## Calculated degree of spin polarisation near the Fermi level and net spin moment per atom of crystals that contain iron

Calculated degree of spin polarisation near the Fermi level and net spin moment per atom are tabulated for 10 crystals that contain iron. Calculations were done with PBEsol in GPAW.

\begin{tabular}{lrrr}
\hline
crystal & structure & degree of spin polarisation (\%) & net moment per atom (μB) \\
\hline
Fe4Co3Ni & Pmm2 & 35.54 & 1.883 \\
FeAu3 & C2/m & 60.78 & 0.770 \\
MnAlFeAs & P2\_1 & 56.24 & 0.762 \\
Fe5Co3 & C2/m & 37.82 & 2.226 \\
ZrHfFe4 & F-43m & 11.06 & 0.980 \\
AlFeCo2 & Heusler & 56.58 & 1.236 \\
FeNiSbI & P3m1 & 34.65 & 0.287 \\
KMnFeAs2 & Cmme & 42.72 & 0.538 \\
FePt2 & I4/mmm & 20.33 & 1.191 \\
Fe2Si & I4/mmm & 33.80 & 0.751 \\
\hline
\end{tabular}

Fe5Co3 has the largest net spin moment per atom in the table, at 2.226 μB. FeNiSbI has the smallest, at 0.287 μB. The degree of spin polarisation near the Fermi level and the net spin moment per atom appear unrelated here. The 3 crystals that contain cobalt have a mean net spin moment per atom of 1.782 μB, the others a mean of 0.754 μB.